**Table: Young's modulus, elastic constant C33 and elastic constant C12 for crystals of space group P3m1**

Below are 14 crystals of space group P3m1 with their Young's modulus, elastic constant C33 and elastic constant C12, as calculated in UPET with PET-OMAD-S.

\begin{tabular}{lrrr}
\hline
crystal & Young's modulus (GPa) & C33 (GPa) & C12 (GPa) \\
\hline
Ga6AsPN4 & 153.24 & 250.4 & 83.6 \\
AlIn2Sb2P & 62.40 & 95.7 & 33.2 \\
Zn3HgTe2S2 & 52.04 & 112.4 & 38.8 \\
InAgSn & 32.24 & 92.1 & 46.1 \\
Ga3As2P & 97.64 & 136.7 & 42.7 \\
AlIn2SbP2 & 63.90 & 117.7 & 44.7 \\
SnPb3 & 28.45 & 55.2 & 25.5 \\
Si5Ge4Sn3 & 81.38 & 132.0 & 43.5 \\
B3Sb2As & 193.45 & 269.9 & 71.3 \\
GaIn5Sb6 & 50.16 & 84.8 & 31.0 \\
CaMgTe2 & 13.60 & 42.6 & 21.6 \\
Ga3In4BSb8 & 55.52 & 99.3 & 35.0 \\
AlWCN & 143.12 & 403.6 & 176.5 \\
ZnBeCd4Te4Se2 & 36.06 & 89.4 & 39.0 \\
\hline
\end{tabular}

B3Sb2As comes out with the highest Young's modulus, at 193.45 GPa, while CaMgTe2 has the lowest Young's modulus, at 13.60 GPa. There is a rough trend that the elastic constant C33 is higher where the Young's modulus is higher. The trend breaks for AlIn2Sb2P and Zn3HgTe2S2. AlIn2Sb2P has a Young's modulus of 62.40 GPa and Zn3HgTe2S2 one of 52.04 GPa, yet the elastic constant C33 is 95.7 GPa for AlIn2Sb2P and 112.4 GPa for Zn3HgTe2S2, so lower for AlIn2Sb2P. If we split the table, the 3 crystals that contain arsenic average 148.11 GPa in Young's modulus, and the remaining ones 56.26 GPa.